## Films with (110) faces compared by surface energy and mean nearest-neighbour distance

For 10 films with (110) faces, we calculated surface energy and mean nearest-neighbour distance with PET-MAD-S 1.6, using UPET. The results are given in the following table.

| crystal | crystal structure | film | surface energy (J/m²) | mean nearest-neighbour distance (Å) |
|---|---|---|---|---|
| PbTe(110) | rock salt | 6.8 Å | 0.522 | 3.180 |
| LaBi2(110) | Cmce | 9.2 Å | 0.823 | 3.155 |
| LiAl(110) | Fd-3m | 9.0 Å | 0.800 | 2.700 |
| WGe2(110) | I4/mmm | 7.0 Å | 1.567 | 2.608 |
| Ni2AgSn(110) | Heusler | 8.6 Å | 1.170 | 2.607 |
| CdSe(110) | zinc blende | 6.6 Å | 0.398 | 2.603 |
| ScN(110) | rock salt | 11.2 Å | 3.068 | 2.157 |
| HfTiN2(110) | P4/mmm | 4.4 Å | 1.491 | 2.134 |
| ScAlGaN3(110) | I4mm | 8.6 Å | 1.168 | 2.024 |
| K2SiF6(110) | Fm-3m | 11.4 Å | 0.246 | 1.931 |

No clear connection between the surface energy and the mean nearest-neighbour distance can be seen in these data. Of all entries, K2SiF6(110) shows the smallest mean nearest-neighbour distance, 1.931 Å, and PbTe(110) the largest, 3.180 Å.